Films with (010) faces: mean nearest-neighbour distance, band gap, electron affinity and ionisation energy

Calculated values of mean nearest-neighbour distance, band gap, electron affinity and ionisation energy are tabulated for 7 films with (010) faces. The method is r2SCAN and the program VASP 6.6.1.

```
crystal           crystal structure    film  mean nearest-neighbour distance (Å)  band gap (eV)  electron affinity (eV)  ionisation energy (eV)
CaCl2(010)                     Pnnm  16.0 Å                                2.714            5.9                   2.265                   8.141
Ga3AlN4(010)                     Cm   6.3 Å                                1.856            2.4                   3.639                   6.063
Cd2TeSe(010)                 Pmn2_1   8.9 Å                                2.677            1.7                   4.024                   5.726
Al2In3As3P2(010)                 Cm   6.2 Å                                2.438            0.9                   4.634                   5.509
InCuSeS(010)                     Cc  11.9 Å                                2.351            0.8                   4.351                   5.130
ScAl5N6(010)                   C2/m  13.2 Å                                1.970            1.3                   3.538                   4.847
ScTaO4(010)                     P-1  10.2 Å                                1.966            2.9                   0.843                   3.789
```

The band gap ranges from 0.8 eV for InCuSeS(010) to 5.9 eV for CaCl2(010). The electron affinity tends to fall as the band gap rises. CaCl2(010) and ScTaO4(010) go against this: CaCl2(010) has the larger band gap (5.9 eV against 2.9 eV), yet its electron affinity is larger (2.265 eV against 0.843 eV).